The following table collects calculated volume per atom and net spin moment per atom for 10 crystals of space group Cm. We obtain them with PBEsol in the unnamed code. The mean atomic mass in the table follows from the formula rather than from the calculations.

```
crystal,mean atomic mass (u),volume per atom (Å³),net moment per atom (μB)
TiVW2O8,49.54,12.00,0.081
TiNb2VS8,45.09,20.67,0.076
TiNb2VO8,34.38,12.51,0.177
Ti3CrAlN5,29.26,8.90,0.081
Co3Ni3Pd4,77.86,12.26,0.896
Li4Co3OF8,23.28,9.31,0.562
Ti3CrCN3,31.20,9.17,0.195
VMnAg5,92.18,16.06,0.944
Mg5CuO6,23.42,11.04,0.083
InCo2Cu,74.06,13.01,0.652
```

The mean atomic mass and the volume per atom tend to rise together: a higher mean atomic mass usually comes with a larger volume per atom. Co3Ni3Pd4 runs against this tendency: its mean atomic mass is higher than that of TiNb2VS8 (77.86 u against 45.09 u), yet its volume per atom is smaller (12.26 Å³ against 20.67 Å³). Another exception comes from TiVW2O8 and TiNb2VO8. The mean atomic mass of TiVW2O8 is higher (49.54 u versus 34.38 u), yet TiVW2O8 has a smaller volume per atom than TiNb2VO8, with 12.00 Å³ compared with 12.51 Å³.